The table below lists the Poisson's ratio, bulk modulus, elastic constant C33 and longitudinal speed of sound of 14 crystals that contain caesium, all calculated with PBEsol in VASP.

| crystal | structure | Poisson's ratio | bulk modulus (GPa) | C33 (GPa) | longitudinal speed of sound (km/s) |
|---|---|---|---|---|---|
| CsInS2 | R-3m | 0.296 | 46.72 | 91 | 3.930 |
| Cs2AgAsCl6 | P4/mmm | 0.285 | 29.86 | 37 | 3.533 |
| CsHgSb | P6_3/mmc | 0.272 | 23.47 | 27 | 2.510 |
| CsInSe2 | I4/mcm | 0.269 | 20.87 | 73 | 2.633 |
| Cs2LiGaH6 | P-3m1 | 0.213 | 20.84 | 68 | 3.277 |
| CsKMgTe2 | P-4m2 | 0.350 | 20.37 | 36 | 2.827 |
| CsMgSb | P4/nmm | 0.236 | 19.47 | 26 | 2.880 |
| CsCdSb | P4/nmm | 0.271 | 19.27 | 26 | 2.401 |
| Cs2Pt | P6_3/mmc | 0.330 | 18.37 | 21 | 1.964 |
| Cs5Sr2Sb3 | I4/mmm | 0.262 | 15.54 | 25 | 2.523 |
| Cs4HgP2 | R-3m | 0.305 | 14.33 | 33 | 2.290 |
| CsAu3O2 | P-3m1 | 0.352 | 12.28 | 12 | 1.464 |
| CsBrF6 | R-3 | 0.266 | 10.91 | 29 | 2.251 |
| CsRbICl | P4mm | 0.298 | 10.17 | 13 | 2.209 |

Among these crystals, the highest longitudinal speed of sound belongs to CsInS2 (3.930 km/s) and the lowest longitudinal speed of sound to CsAu3O2 (1.464 km/s). A tendency can be seen for the bulk modulus to be higher in crystals whose longitudinal speed of sound is higher. For CsMgSb and CsHgSb the tendency does not hold. With 2.880 km/s, the longitudinal speed of sound of CsMgSb is higher than the 2.510 km/s of CsHgSb, yet its bulk modulus, 19.47 GPa, is lower than 23.47 GPa. In the comparison of Cs5Sr2Sb3 with CsCdSb, the tendency is broken once more. Here Cs5Sr2Sb3 has the higher longitudinal speed of sound of the two, at 2.523 km/s against 2.401 km/s, whereas its bulk modulus of 15.54 GPa is lower than the 19.27 GPa of CsCdSb.